For 11 zinc interstitials, we calculated maximum shift of a host atom, gap between filled and empty levels and defect formation energy with PBEsol as implemented in VASP, and the results are collected below.

| crystal | crystal structure | defect | max. shift of a host atom (Å) | gap between filled and empty levels (eV) | defect formation energy (eV) |
|---|---|---|---|---|---|
| MgZnGe2O6 | R3 | Zn interstitial, cell of 41 atoms | 0.4 | 1.011 | 4.522 |
| MgZn2CdO4 | Cm | Zn interstitial, cell of 33 atoms | 1.2 | 0.691 | 2.526 |
| ZnCd3Se4 | P-43m | Zn interstitial, cell of 33 atoms | 0.2 | 0.645 | 1.769 |
| MgZnO2 | Cm | Zn interstitial, cell of 37 atoms | 0.9 | 0.417 | 4.155 |
| Zn3Cd2S5 | R3m | Zn interstitial, cell of 31 atoms | 0.1 | 0.293 | 2.446 |
| Zn6TeSe4S | P3m1 | Zn interstitial, cell of 37 atoms | 0.2 | 0.285 | 2.221 |
| MgZn4CdO6 | Pmm2 | Zn interstitial, cell of 25 atoms | 1.0 | 0.164 | 2.405 |
| Mg3ZnS4 | Pm-3m | Zn interstitial, cell of 33 atoms | 1.1 | 0.020 | 1.980 |
| Zn4TeSe2S | P-42m | Zn interstitial, cell of 33 atoms | 0.1 | 0.000 | 2.782 |
| MgZn4Cd3O8 | P3m1 | Zn interstitial, cell of 33 atoms | 1.6 | 0.000 | 1.942 |
| InGaZnO4 | R3m | Zn interstitial, cell of 29 atoms | 0.8 | 0.000 | 3.589 |

If we split the table, the 6 crystals that contain magnesium average 1.0 Å in maximum shift of a host atom, the remaining ones 0.3 Å. In this table, the maximum shift of a host atom and the defect formation energy show no clear relation to each other.

A note on conventions: the defects are neutral, and atoms are exchanged with the pure elements.